Each row of the table is one of 8 crystals of space group R3m that contain selenium. The columns give the Debye temperature and minimum optical phonon frequency. These are results of MACE-MPA-0 calculations in MACE 0.3.16.

| crystal | elastic Debye temperature (K) | min. optical phonon at Γ (cm⁻¹) |
|---|---|---|
| Zn4HgSe2S3 | 250.1 | 26.00 |
| In4CdAs4Se | 202.6 | 27.02 |
| Mg4TeSe3 | 244.4 | 34.84 |
| CuGeBiSe | 167.7 | 35.80 |
| AlAgSeS | 182.4 | 40.88 |
| MgPbTeSe | 198.1 | 52.16 |
| CdSnTeSe | 163.6 | 56.27 |
| Ge2TeSe | 167.6 | 68.18 |

The minimum optical phonon frequency ranges from 26.00 cm⁻¹ for Zn4HgSe2S3 to 68.18 cm⁻¹ for Ge2TeSe. As a rule, a higher Debye temperature goes with a lower minimum optical phonon frequency in this table. Not every pair follows the trend. For MgPbTeSe, the Debye temperature is 198.1 K and the minimum optical phonon frequency is 52.16 cm⁻¹. For CuGeBiSe, they are 167.7 K and 35.80 cm⁻¹. So MgPbTeSe has the higher Debye temperature but the higher minimum optical phonon frequency. Take the 4 crystals that contain tellurium. Their minimum optical phonon frequencies average 52.86 cm⁻¹. The remaining crystals average 32.42 cm⁻¹. CuGeBiSe (167.7 K) and Ge2TeSe (167.6 K) are close in Debye temperature. In minimum optical phonon frequency they are far apart, at 35.80 cm⁻¹ and 68.18 cm⁻¹.